Listed below are the Poisson's ratio and density of 18 crystals that contain indium, as calculated in MACE with MACE-MPA-0.

<table>
<tr><th>crystal</th><th>structure</th><th>Poisson's ratio</th><th>density (g/cm³)</th></tr>
<tr><td>GaInSe3</td><td>P6_3/mmc</td><td>0.411</td><td>5.470</td></tr>
<tr><td>AlInCu2S4</td><td>P-3m1</td><td>0.388</td><td>3.933</td></tr>
<tr><td>In2Ni3Au</td><td>P-3m1</td><td>0.375</td><td>11.080</td></tr>
<tr><td>In2GeSnO7</td><td>Cm</td><td>0.316</td><td>5.614</td></tr>
<tr><td>MgZnIn4O8</td><td>F-43m</td><td>0.313</td><td>6.089</td></tr>
<tr><td>GaIn3As4</td><td>Pm-3m</td><td>0.312</td><td>6.600</td></tr>
<tr><td>InCo4Ge3</td><td>R3</td><td>0.309</td><td>8.851</td></tr>
<tr><td>Mg2GaIn3O8</td><td>R-3m</td><td>0.307</td><td>5.575</td></tr>
<tr><td>Ga2In4Sb2AsP3</td><td>Cm</td><td>0.306</td><td>5.012</td></tr>
<tr><td>AlGa5In2As8</td><td>Cm</td><td>0.302</td><td>4.980</td></tr>
<tr><td>ScInCdSe4</td><td>P222</td><td>0.296</td><td>4.541</td></tr>
<tr><td>AlGaIn2Sb4</td><td>P3m1</td><td>0.294</td><td>5.141</td></tr>
<tr><td>BaIn2SbP</td><td>P6_3mc</td><td>0.281</td><td>5.237</td></tr>
<tr><td>AlInO3</td><td>Imma</td><td>0.277</td><td>6.125</td></tr>
<tr><td>Al3InN4</td><td>P-43m</td><td>0.274</td><td>4.426</td></tr>
<tr><td>Sc2AlIn2N5</td><td>R3m</td><td>0.268</td><td>6.028</td></tr>
<tr><td>In2SeS</td><td>P4/nmm</td><td>0.245</td><td>5.756</td></tr>
<tr><td>Sr2InPO6</td><td>P4/mmm</td><td>0.238</td><td>5.476</td></tr>
</table>

Among these crystals, the density is highest for In2Ni3Au (11.080 g/cm³) and lowest for AlInCu2S4 (3.933 g/cm³). The Poisson's ratio does not appear to follow the density in any consistent way across this set of crystals. GaInSe3 and Mg2GaIn3O8 have nearly the same density (5.470 g/cm³ and 5.575 g/cm³), yet their Poisson's ratio differs clearly (0.411 against 0.307).